The table lists the ionisation energy, electron affinity and band gap of 16 films with (001) faces, calculated with HSE06 in VASP. A relaxation with PBEsol precedes these calculations and supplies the structures.

```
crystal	crystal structure	film	ionisation energy (eV)	electron affinity (eV)	band gap (eV)
LiAlO2(001)	P4_12_12	11.0 Å	7.5	2.0	5.50
NaAsClF5(001)	–	8 Å, Cl at the surface	9.4	3.9	5.44
LaTaO4(001)	P2_1/c	11.5 Å	6.7	1.3	5.42
CaBr2(001)	Pnnm	6.5 Å	7.0	1.8	5.21
CsI(001)	rock salt	3.8 Å	6.0	1.3	4.73
Ta2O5(001)	C2/c	8.0 Å	9.5	5.1	4.38
SiGeN2O(001)	P2_1	4.8 Å	7.4	3.5	3.90
HfO2(001)	rutile	4.8 Å	5.7	1.9	3.87
Na2AgCl3(001)	–	8 Å, Na at the surface	5.7	2.2	3.51
TiO2(001)	P4_2/mnm	7.4 Å	6.6	3.6	3.09
InCl(001)	–	9 Å, In at the surface	5.4	3.1	2.28
Si3Ge2(001)	C2/m	10.6 Å, H-capped	5.3	3.4	1.93
Sc2InN3(001)	–	10 Å, Sc at the surface	4.2	2.6	1.63
Ba5P4(001)	Pnma	8.4 Å	2.4	1.2	1.24
PbSe(001)	rock salt	15.4 Å	4.7	3.6	1.07
PtP2(001)	Pa-3	5.7 Å	5.8	4.8	1.03
```

Of all entries, LiAlO2(001) has the largest band gap, at 5.50 eV, and PtP2(001) the smallest band gap, at 1.03 eV. When we move to crystals whose ionisation energy is higher, the band gap mostly becomes larger too. PtP2(001) runs against this tendency: its ionisation energy is higher than that of Si3Ge2(001) (5.8 eV against 5.3 eV), yet its band gap is smaller (1.03 eV against 1.93 eV).